## Results for crystals that contain silicon: density, minimum direct gap and mean nearest-neighbour distance

Listed are 12 crystals that contain silicon with their density, minimum direct gap and mean nearest-neighbour distance, as calculated by LDA in ABINIT.

| crystal | structure | density (g/cm³) | minimum direct gap (eV) | mean nearest-neighbour distance (Å) |
|---|---|---|---|---|
| Si7Ge | P-4m2 | 2.81 | 0.537 | 2.3418 |
| MgSiS3 | R-3 | 2.87 | 1.756 | 2.3202 |
| SiS2 | CdI2 type | 2.92 | 1.859 | 2.2895 |
| SiC | R-3m | 3.12 | 1.775 | 1.7388 |
| HfSiO4 | F-43m | 3.37 | 4.791 | 1.6583 |
| MgSiAs2 | I-42d | 3.70 | 1.053 | 2.4016 |
| SiGe | R-3m | 4.03 | 0.919 | 2.3537 |
| SiGe | wurtzite | 4.04 | 0.437 | 2.3734 |
| CaCdSi2O6 | C2/c | 4.34 | 4.029 | 1.7275 |
| SiO2 | rutile | 4.37 | 5.983 | 1.7498 |
| TiSi3O8 | Cmmm | 4.38 | 1.724 | 1.7760 |
| SiSn | R-3m | 4.65 | 0.450 | 2.4506 |

The largest mean nearest-neighbour distance in the table is found for SiSn (2.4506 Å), the smallest for HfSiO4 (1.6583 Å). On the whole, the mean nearest-neighbour distance is smaller where the minimum direct gap is larger, although the tendency is not strict. An exception is seen for MgSiAs2 and Si7Ge: MgSiAs2 has the larger minimum direct gap of the two (1.053 eV against 0.537 eV), yet its mean nearest-neighbour distance is larger (2.4016 Å against 2.3418 Å). For SiO2, a larger minimum direct gap is obtained than for CaCdSi2O6 (5.983 eV against 4.029 eV). Even so, the mean nearest-neighbour distance of SiO2 (1.7498 Å) is larger than that of CaCdSi2O6 (1.7275 Å), so this pair runs counter to the tendency as well. For MgSiS3 (1.756 eV) and TiSi3O8 (1.724 eV), the minimum direct gap is nearly the same, whereas the mean nearest-neighbour distance is 2.3202 Å for the former and 1.7760 Å for the latter.